## Calculated density, volume per atom and net spin moment per atom across crystals of space group P-6m2

Calculations with PBEsol in the unnamed code supply the density, volume per atom and net spin moment per atom of 7 crystals of space group P-6m2, which the following table sets side by side.

| crystal | density (g/cm³) | volume per atom (Å³) | net moment per atom (μB) |
|---|---|---|---|
| Gd2GaAu2Bi | 12.0 | 22.8 | 2.418 |
| Gd2GaAu2Sb | 11.1 | 22.4 | 2.362 |
| Gd2GaAu2As | 11.2 | 21.1 | 2.365 |
| Gd2GaAu2P | 10.9 | 20.5 | 2.376 |
| Mn2TeSe | 6.7 | 19.6 | 0.000 |
| Y2CrCoO6 | 5.3 | 12.0 | 0.463 |
| Co12PdIr3 | 12.4 | 11.6 | 1.246 |

Crystals with a larger net spin moment per atom mostly have a larger volume per atom as well. With a net spin moment per atom of 2.376 μB, Gd2GaAu2P outranks Gd2GaAu2Sb at 2.362 μB. Its volume per atom, however, comes out smaller: 20.5 Å³ for Gd2GaAu2P against 22.4 Å³ for Gd2GaAu2Sb. No crystal here has a net spin moment per atom above that of Gd2GaAu2Bi, 2.418 μB, and none falls below that of Mn2TeSe, 0.000 μB. The 4 crystals that contain gadolinium have a mean net spin moment per atom of 2.380 μB, while the others average 0.570 μB. Replacing one element by the next in its group moves the net spin moment per atom up at some steps and down at others, as in Gd2GaAu2P 2.376 μB, Gd2GaAu2As 2.365 μB, Gd2GaAu2Sb 2.362 μB, Gd2GaAu2Bi 2.418 μB.